Calculated work function and density of states near the Fermi level for films that contain zinc

The table lists 11 films that contain zinc with their work function and density of states near the Fermi level. I calculated all values with LDA in GPAW. I used structures that had already been relaxed with PBE.

\begin{tabular}{lrrrr}
\hline
crystal & crystal structure & film & work function (eV) & DOS within 0.2 eV of the Fermi level (states/eV per atom) \\
\hline
Li2Zn3Au(111) & – & 11 Å, Au at the surface & 4.706 & 0.309 \\
ZnAuGe2(010) & Pmn2\_1 & 13.0 Å & 4.550 & 0.333 \\
ScZnPt6(111) & – & 9 Å, Zn at the surface & 5.394 & 0.879 \\
SrZnPdSi2(100) & I-4m2 & 8.5 Å & 4.043 & 0.421 \\
Li2Zn3Cd(111) & – & 11 Å, Cd at the surface & 4.258 & 0.374 \\
Ca2ZnSn(010) & Amm2 & 8.7 Å & 3.258 & 0.690 \\
ZnNiSe2(11-20) & R-3m & 5.4 Å & 5.016 & 0.736 \\
LiZn(111) & – & 11 Å, Li at the surface & 2.935 & 0.373 \\
ZnIn2(101) & I4/mcm & 8.6 Å & 4.224 & 0.479 \\
YZn2Cu3(110) & – & 7 Å, Zn at the surface & 4.462 & 0.613 \\
Li2Zn3Cu(111) & – & 11 Å, Cu at the surface & 4.577 & 0.377 \\
\hline
\end{tabular}

There is no evident trend connecting the work function with the density of states near the Fermi level in these data. The crystals that contain lithium, 4 in number, average 0.358 states/eV per atom in density of states near the Fermi level, while the rest average 0.593 states/eV per atom.